For this table I ran Quantum ESPRESSO 7.5 with PBE on 9 crystals of three elements and took their formation energy, density and volume per atom from the output.

| crystal | formation energy (eV/atom) | density (g/cm³) | volume per atom (Å³) |
|---|---|---|---|
| Mg2SO (P4/mmm) | -1.716 | 2.8 | 14.133 |
| Mg6MnO8 (Fm-3m) | -2.536 | 3.6 | 10.083 |
| LiAlAg2 (Pm-3m) | -0.200 | 6.5 | 15.950 |
| VAlN (P4/nmm) | -0.607 | 4.5 | 11.430 |
| KHgSb (P6_3/mmc) | -0.367 | 5.6 | 36.006 |
| TiWC2 (P-6m2) | -0.391 | 8.8 | 12.032 |
| Ti7Al4Ru3 (P4mm) | -0.485 | 5.6 | 15.682 |
| TiHg2O4 (I4/mmm) | -1.231 | 9.3 | 13.109 |
| Nb3CN2 (Amm2) | -0.876 | 7.5 | 11.778 |

There is a loose tendency for crystals with a higher formation energy to have a larger volume per atom too. I'd point out VAlN and Mg2SO as a counterexample. VAlN has a formation energy of -0.607 eV/atom and Mg2SO one of -1.716 eV/atom, while their volumes per atom are 11.430 Å³ and 14.133 Å³, so the volume per atom of VAlN is smaller. The spread in volume per atom is set by KHgSb, at 36.006 Å³, and Mg6MnO8, at 10.083 Å³.